For 11 crystals of space group Ccce we calculated the lattice parameter a, lattice parameter b and formation energy with MACE-MPA-0 in MACE, and the results are in the table below. Unlike the other columns, the mean atomic mass needs no calculation beyond the formula.

```
crystal	a (Å)	b (Å)	formation energy (eV/atom)	mean atomic mass (u)
Ag4Pd	5.599	12.7228	0.2090	107.6
Ag4Bi	5.800	15.2694	0.1227	128.1
AuSb4	6.563	12.5765	0.0840	136.8
Ag4Au	5.628	13.1746	0.1580	125.7
NiSn4	6.313	11.7912	-0.1061	106.7
In4Pd	6.364	12.0783	-0.2078	113.1
PdSn4	6.528	11.7446	-0.2431	116.3
PtSn4	6.499	11.7342	-0.2943	134.0
Ag4Sn	5.805	14.5982	0.1008	110.0
AuGe4	5.947	11.3850	0.1447	97.5
In4Ag	6.532	12.1757	-0.0009	113.4
```

On the whole, the lattice parameter a and the formation energy move in opposite directions: a larger lattice parameter a tends to come with a lower formation energy. The trend breaks for AuSb4 and In4Pd. AuSb4 has a lattice parameter a of 6.563 Å and In4Pd one of 6.364 Å, yet the formation energy is 0.0840 eV/atom for AuSb4 and -0.2078 eV/atom for In4Pd, so higher for AuSb4. The largest lattice parameter a in the table belongs to AuSb4 (6.563 Å), the smallest lattice parameter a to Ag4Pd (5.599 Å).